## Computed distance to the site's neighbours and change in volume per atom in point defects in crystals that contain oxygen

We calculated the distance to the site's neighbours and change in volume per atom of 11 point defects in crystals that contain oxygen with MACE-MPA-0 in MACE 0.3.16 and give the results in the table.

| crystal | crystal structure | defect | mean distance to neighbours (Å) | change in volume (%) |
|---|---|---|---|---|
| VO2 | rutile | 12.5% Cr | 2.004 | −0.527 |
| Ba2SrTi3O9 | Cm | Fe-doped, cell of 30 atoms | 1.998 | −0.425 |
| Ni3TeO6 | R3 | Nb-doped, cell of 40 atoms | 2.022 | −0.387 |
| CuBiTeO | P4/nmm | Pt-doped, cell of 32 atoms | 2.764 | −0.331 |
| LiNbO3 | R3c | Rh-doped, cell of 70 atoms | 2.084 | −0.276 |
| ReO3 | P6_322 | 8.33% Nb, +1.5% biaxial strain in the (0001) plane | 2.001 | 0.444 |
| MgZnO2 | P3m1 | Ga-doped, cell of 36 atoms | 1.905 | 0.478 |
| YCuO2 | R-3m | Ag-doped, cell of 28 atoms | 2.083 | 0.960 |
| Al3InO6 | R3 | 8.33% N | 1.974 | 1.229 |
| BaSrTi2O6 | R3m | 8.33% Cl | 2.431 | 5.722 |
| MgO | rock salt | 25% F | 2.189 | 8.766 |

The largest change in volume per atom in the set belongs to MgO with 25% F at 8.766 %, the smallest to VO2 with 12.5% Cr at −0.527 %. In this table the distance to the site's neighbours and the change in volume per atom show no clear relation.